Here are 6 crystals of space group P-3m1 that contain platinum. For each I give the lattice parameter c and mean nearest-neighbour distance as I calculated them at the PBE level with ABINIT 10.8.3.

```json
[
  {"crystal": "Pt2Si3", "c (Å)": 5.87, "mean nearest-neighbour distance (Å)": 2.49},
  {"crystal": "Ga3Pt2", "c (Å)": 5.29, "mean nearest-neighbour distance (Å)": 2.56},
  {"crystal": "Al3Pt2", "c (Å)": 5.23, "mean nearest-neighbour distance (Å)": 2.53},
  {"crystal": "ZnPtSn2", "c (Å)": 5.23, "mean nearest-neighbour distance (Å)": 2.70},
  {"crystal": "ZnPtGe2", "c (Å)": 5.16, "mean nearest-neighbour distance (Å)": 2.59},
  {"crystal": "ZnGa2Pt", "c (Å)": 5.16, "mean nearest-neighbour distance (Å)": 2.59}
]
```

As far as I can see, mean nearest-neighbour distance tends to drop as lattice parameter c rises in this set. One case that goes against this is ZnPtSn2 and ZnPtGe2: ZnPtSn2 has the larger lattice parameter c of the two (5.23 Å against 5.16 Å), yet its mean nearest-neighbour distance of 2.70 Å is larger than the 2.59 Å of ZnPtGe2. Split by whether they contain zinc, the crystals give mean lattice parameters c of 5.18 Å (those 3) and 5.46 Å (the rest).